Using SevenNet with SevenNet-0, I obtained the Young's modulus, mean nearest-neighbour distance and bulk modulus of 6 crystals that contain niobium, listed in the table below. Unlike the other columns, the mean atomic mass was not calculated but obtained from the formula.

```
crystal    structure  Young's modulus (GPa)  mean nearest-neighbour distance (Å)  mean atomic mass (u)  bulk modulus (GPa)
TiNbGe4         F222                  135.7                                 2.68                    72              129.50
HfTi2NbO8       Cmm2                  212.6                                 2.00                    41              199.17
NbV3O8          P2/m                  154.8                                 1.93                    31              166.86
Na2TaNbO6       Amm2                   40.6                                 1.98                    42               56.31
TaNbAs2P2         Cm                  116.3                                 2.54                    81              141.62
NbW2Mo          P2/m                  118.6                                 2.75                   139              262.43
```

The mean nearest-neighbour distance ranges from 1.93 Å for NbV3O8 to 2.75 Å for NbW2Mo. There is a general tendency for the mean nearest-neighbour distance to be larger when the mean atomic mass is higher. The tendency does not hold for Na2TaNbO6 and HfTi2NbO8. The mean atomic mass of Na2TaNbO6 is higher (42 u, against 41 u for HfTi2NbO8). Its mean nearest-neighbour distance is smaller (1.98 Å, against 2.00 Å).